## Crystals of four elements: elastic constant C12 and elastic constant C44

The table below lists the elastic constant C12 and elastic constant C44 of 10 crystals of four elements, all calculated with HISS in the unnamed code.

\begin{tabular}{lrr}
\hline
crystal & C12 (GPa) & C44 (GPa) \\
\hline
TiMnIrGe (F-43m) & 163.05 & 165.1 \\
HfMnIrGe (F-43m) & 154.37 & 138.7 \\
ZrMnIrGe (F-43m) & 149.14 & 126.7 \\
HfZn2SiO6 (R3) & 191.73 & 120.6 \\
SiGeSn2O8 (I-4m2) & 110.49 & 74.7 \\
Ca6SiGeO2 (P4/mmm) & 27.14 & 57.6 \\
ZrTa2SiC4 (P3m1) & 148.60 & 55.7 \\
Sr2NiCuP2 (P-6m2) & 71.59 & 43.3 \\
Zn2AlAuTe4 (I-42m) & 43.48 & 33.7 \\
Sr2NiCuSb2 (P-6m2) & 63.20 & 30.5 \\
\hline
\end{tabular}

Looking down the elastic constant C12 column, the largest value belongs to HfZn2SiO6 (191.73 GPa) and the smallest to Ca6SiGeO2 (27.14 GPa). The elastic constant C44 and the elastic constant C12 mostly go up together in this table: a higher elastic constant C44 usually comes with a higher elastic constant C12. HfMnIrGe goes against this: its elastic constant C44 is higher than that of HfZn2SiO6 (138.7 GPa against 120.6 GPa), yet its elastic constant C12 is lower (154.37 GPa against 191.73 GPa). TiMnIrGe 163.05 GPa, ZrMnIrGe 149.14 GPa, HfMnIrGe 154.37 GPa: along this series, where one element moves down its group, the elastic constant C12 neither rises nor falls all the way.